This log entry collects the volume per atom and elastic constant C13 of 8 crystals that contain silver, calculated at the PBEsol level in the unnamed code.

```
crystal,volume per atom (Å³),C13 (GPa)
CsAgO (I4/mmm),26.27,14.74
SrCd2Ag (P4/mmm),23.93,40.93
La2Ag17 (R-3m),19.08,71.69
AgAu2Sn (P4/mmm),18.70,103.09
TiAgIr2 (P4/mmm),14.63,202.92
Ba2AgSbO6 (I4/m),14.40,81.98
Al4Co2AgRu (I4/mmm),12.77,142.25
Mn2AlAgO4 (I-42m),12.66,115.81
```

On the whole, elastic constant C13 and volume per atom move in opposite directions. Where the elastic constant C13 is higher, the volume per atom is mostly smaller. An exception is TiAgIr2 against Mn2AlAgO4. Its elastic constant C13 is higher (202.92 GPa against 115.81 GPa), yet its volume per atom is larger (14.63 Å³ against 12.66 Å³). Of all entries, CsAgO comes out with the largest volume per atom (26.27 Å³) and Mn2AlAgO4 with the smallest volume per atom (12.66 Å³).